## Crystals of space group P-6 and their elastic constant C12 and minimum optical phonon frequency

This table covers 9 crystals of space group P-6. For each crystal it gives the elastic constant C12 and minimum optical phonon frequency. The values come from calculations with SevenNet-0 in SevenNet.

```
crystal     C12 (GPa)  min. optical phonon at Γ (cm⁻¹)
Ge3Sn3N8          102                              -62
Ta2Co12P7         177                              -52
Hf2Ru2AsP         169                               35
Ba2CuS3            37                               47
MgCdPt4           127                               54
MgAuPt4           158                               56
Co3W3Si2Ge        208                               70
TaNbC2            261                               72
Ta5NbC6           269                               72
```

The elastic constant C12 and the minimum optical phonon frequency tend to rise together. There may be exceptions. Compare Ta2Co12P7 with MgCdPt4. Ta2Co12P7 has an elastic constant C12 of 177 GPa, MgCdPt4 one of 127 GPa. Still, Ta2Co12P7 has a lower minimum optical phonon frequency, with -52 cm⁻¹ against 54 cm⁻¹. Split the table into two groups. The 3 crystals that contain tantalum have a mean elastic constant C12 of 236 GPa. The rest have a mean of 134 GPa. The highest elastic constant C12 in the table belongs to Ta5NbC6, at 269 GPa. The lowest belongs to Ba2CuS3, at 37 GPa.

Check the phonon table for negative frequencies. Each one stands for an imaginary frequency. Their presence means that this form of the structure is not stable.